Computed bulk modulus, Young's modulus, lattice parameter a and density, crystals of space group P31m that contain selenium

This table holds bulk modulus, Young's modulus, lattice parameter a and density of 10 crystals of space group P31m that contain selenium, each computed with MACE-MPA-0+D3(BJ) using MACE.

| crystal | bulk modulus (GPa) | Young's modulus (GPa) | a (Å) | density (g/cm³) |
|---|---|---|---|---|
| Al2Ga9InSe3S9 | 36.9 | 56.3 | 6.32 | 3.93 |
| Hf3Se5S | 35.5 | 65.5 | 6.38 | 7.58 |
| AlGa9In2Se3S9 | 35.0 | 54.9 | 6.37 | 4.12 |
| Ga9In3TeSe2S9 | 33.4 | 51.8 | 6.47 | 4.37 |
| Ga9In3Te2SeS9 | 32.0 | 48.7 | 6.51 | 4.43 |
| Al2GaIn9Se12 | 31.0 | 40.2 | 6.88 | 5.05 |
| AlGa2In9Se12 | 30.8 | 40.1 | 6.88 | 5.14 |
| Al4TeSe2S | 30.5 | 41.2 | 6.51 | 3.49 |
| Ga3In9TeSe9S2 | 27.1 | 38.1 | 6.86 | 5.19 |
| Ga3In9Te2Se9S | 26.7 | 35.9 | 6.92 | 5.30 |

The bulk modulus ranges from 26.7 GPa for Ga3In9Te2Se9S to 36.9 GPa for Al2Ga9InSe3S9. As a rule, though not without exceptions, a crystal with a higher bulk modulus also has a higher Young's modulus.

Al2Ga9InSe3S9 and Hf3Se5S run against this: Al2Ga9InSe3S9 has the higher bulk modulus (36.9 GPa against 35.5 GPa), yet its Young's modulus is lower, 56.3 GPa against 65.5 GPa. The mean bulk modulus is 29.9 GPa among the 5 crystals that contain tellurium and 33.8 GPa among the rest.